Below you'll find the density and effective electron mass of 8 crystals of 5 elements. Everything was calculated in VASP 6.6.1 at the PBEsol level.

```
crystal         structure  density (g/cm³)  electron mass (mₑ)
Li3Mg2AgC4O12          P1              3.2                1.34
CdHg3Pb2Te4Se2         Cm              7.7                0.20
Mg2Sc2GaInC4        I-42m              4.1                0.23
Sc2Al4GaBN8         I-4m2              3.7                0.58
Mg2Ag4Ge2Te5S3         P1              5.2                0.19
Li4H8I3ClO4            Pm              3.1                0.34
NaAl2Ag3B2S8           C2              3.8                0.24
ScAlGa3InN6            Cm              5.4                0.20
```

The highest density in the table belongs to CdHg3Pb2Te4Se2, at 7.7 g/cm³, and the lowest to Li4H8I3ClO4, at 3.1 g/cm³. Effective electron mass and density mostly pull in opposite directions in this table. One exception is CdHg3Pb2Te4Se2 against Mg2Ag4Ge2Te5S3: CdHg3Pb2Te4Se2 has the larger effective electron mass (0.20 mₑ versus 0.19 mₑ), but its density is higher, 7.7 g/cm³ versus 5.2 g/cm³.